Computed shear modulus and elastic constant C13 of selected crystals of four elements

Listed below are 9 crystals of four elements together with their shear modulus and elastic constant C13. All values were obtained from PET-OMAD-S calculations performed in UPET 0.3.1.

```json
[
  {"crystal": "ZrHfNb2N4", "structure": "P-6m2", "shear modulus (GPa)": 138.0, "C13 (GPa)": 165},
  {"crystal": "Ba2VInO6", "structure": "P4/mmm", "shear modulus (GPa)": 78.2, "C13 (GPa)": 81},
  {"crystal": "NbRuCN", "structure": "P-6m2", "shear modulus (GPa)": 51.9, "C13 (GPa)": 168},
  {"crystal": "Ga3InAsN3", "structure": "P3m1", "shear modulus (GPa)": 47.6, "C13 (GPa)": 72},
  {"crystal": "PdPtSnBi", "structure": "P-6m2", "shear modulus (GPa)": 31.9, "C13 (GPa)": 89},
  {"crystal": "TaGeSnC", "structure": "P3m1", "shear modulus (GPa)": 26.6, "C13 (GPa)": 80},
  {"crystal": "Pb4TeSe2S", "structure": "P3m1", "shear modulus (GPa)": 9.9, "C13 (GPa)": 13},
  {"crystal": "CsSn2PCl6", "structure": "P4/mmm", "shear modulus (GPa)": 8.7, "C13 (GPa)": 12},
  {"crystal": "Rb2HgSnTe4", "structure": "I-42m", "shear modulus (GPa)": 8.6, "C13 (GPa)": 8}
]
```

- Values of the elastic constant C13 lie between 8 GPa, for Rb2HgSnTe4, and 168 GPa, for NbRuCN.
- As a tendency, the elastic constant C13 is higher for crystals whose shear modulus is higher.
- ZrHfNb2N4 and NbRuCN run against the tendency: with a shear modulus of 138.0 GPa against 51.9 GPa, ZrHfNb2N4 has the higher shear modulus, whereas its elastic constant C13, 165 GPa against 168 GPa, is lower.
- Averaged over the 3 crystals that contain nitrogen, the elastic constant C13 is 135 GPa, while the remaining crystals average 47 GPa.